Set: 6 films with (100) faces that contain iodine. Quantities: surface energy and mean nearest-neighbour distance. Source: MACE-MPA-0 calculations in MACE.

```
crystal,crystal structure,film,surface energy (J/m²),mean nearest-neighbour distance (Å)
SrBiIO2(100),Cmcm,11.7 Å,0.8,2.4829
Ni2PI(100),Pmn2_1,3.5 Å,0.2,2.1920
MgScSe2I(100),I-4m2,4.3 Å,0.2,2.5735
K4I2O(100),I4/mmm,5.4 Å,0.2,2.8507
RbAuI3(100),C2/m,5.9 Å,0.1,2.8723
SrI2(100),Pnma,18.9 Å,0.1,3.3366
```

A higher surface energy usually goes with a smaller mean nearest-neighbour distance in this table. The trend fails for SrBiIO2(100) against Ni2PI(100). Surface energy: 0.8 J/m² and 0.2 J/m². Mean nearest-neighbour distance: 2.4829 Å and 2.1920 Å. The mean nearest-neighbour distance of SrBiIO2(100) is larger despite the higher surface energy.